**Comparing band gap and mean nearest-neighbour distance in crystals of three elements**

The table below collects the band gap and mean nearest-neighbour distance for 11 crystals of three elements, computed with PBE+D2 in ABINIT 10.8.3.

| crystal | structure | band gap (eV) | mean nearest-neighbour distance (Å) |
|---|---|---|---|
| TiSiC2 | P3m1 | 1.07 | 1.919 |
| Li3NbS4 | P-43m | 2.76 | 2.365 |
| GaAlAs2 | P3m1 | 0.86 | 2.439 |
| B2PN | P-6m2 | 0.00 | 1.682 |
| Sc4GeTe7 | P-3m1 | 0.35 | 2.873 |
| Na2HCl | R-3m | 4.21 | 2.533 |
| ZnCdTe2 | P-4m2 | 0.91 | 2.688 |
| GaAlP2 | P3m1 | 1.50 | 2.349 |
| MgCdTe2 | P-4m2 | 1.50 | 2.793 |
| GaAlN2 | P3m1 | 2.76 | 1.917 |
| MoTeSe | P6_3mc | 0.62 | 2.610 |

Of all the crystals here, Na2HCl gives the largest band gap, 4.21 eV, and B2PN the smallest band gap, 0.00 eV. Sorting these crystals by band gap tells us nothing clear about their mean nearest-neighbour distance. Calculated with PBE+D2, band gaps usually fall short of the measured ones.